The table below lists the band gap, mean nearest-neighbour distance and ionisation energy of 20 films that contain gallium, calculated with PBEsol in VASP 6.6.1.

| crystal | crystal structure | film | band gap (eV) | mean nearest-neighbour distance (Å) | ionisation energy (eV) |
|---|---|---|---|---|---|
| GaIn2P3(100) | I-4m2 | 10.1 Å | 0.9 | 2.44 | 5.141 |
| GaP(110) | zinc blende | 13.5 Å | 0.8 | 2.34 | 5.293 |
| GaN(10-10) | – | 8 Å, Ga at the surface | 1.6 | 1.87 | 5.735 |
| GaAl3N4(100) | Pmn2_1 | 6.3 Å | 2.5 | 1.83 | 5.899 |
| GaIn2As2P(010) | Cm | 6.2 Å | 0.4 | 2.46 | 5.056 |
| GaIn2As3(100) | I-4m2 | 8.4 Å | 0.8 | 2.54 | 4.870 |
| GaIn4As5(100) | I-4 | 9.5 Å | 0.7 | 2.61 | 4.698 |
| Al4GaP5(11-20) | R3m | 7.7 Å | 1.2 | 2.33 | 5.691 |
| Al2Ga3Sb4As(010) | Cm | 8.6 Å | 0.6 | 2.57 | 4.748 |
| Ga3AlN4(11-20) | P3m1 | 7.9 Å | 1.9 | 1.88 | 5.803 |
| Ga3AsP2(100) | Cmc2_1 | 17.5 Å | 1.2 | 2.35 | 5.112 |
| Ga2InP3(100) | I-4m2 | 3.9 Å | 1.5 | 2.32 | 5.305 |
| Ga2In3As3P2(11-20) | R3m | 8.3 Å | 1.1 | 2.47 | 5.079 |
| Ga2AsP(11-20) | P3m1 | 9.8 Å | 1.3 | 2.37 | 5.257 |
| Al3GaBiAs3(11-20) | R3m | 4.1 Å | 1.5 | 2.44 | 5.261 |
| AlGa2N3(010) | Imm2 | 18.9 Å | 2.1 | 1.90 | 5.957 |
| Ga3In2As4P(100) | I-4m2 | 6.1 Å | 0.2 | 2.49 | 4.921 |
| Ga2InAs3(010) | Cmc2_1 | 3.5 Å | 1.6 | 2.44 | 5.207 |
| GaInSb2(11-20) | P3m1 | 8.9 Å | 0.9 | 2.68 | 4.783 |
| Ga3SbAs2(010) | Imm2 | 12.4 Å | 0.5 | 2.48 | 4.552 |

The ionisation energy ranged from 4.552 eV for Ga3SbAs2(010) to 5.957 eV for AlGa2N3(010). In most cases, the crystals with the higher ionisation energy showed the smaller mean nearest-neighbour distance.

Against the tendency, Al3GaBiAs3(11-20) shows a higher ionisation energy than Ga3AsP2(100) (5.261 eV vs. 5.112 eV), while its mean nearest-neighbour distance is larger (2.44 Å vs. 2.35 Å). Averaged over the 4 crystals that contain nitrogen, the ionisation energy was 5.848 eV. For the rest it was 5.061 eV.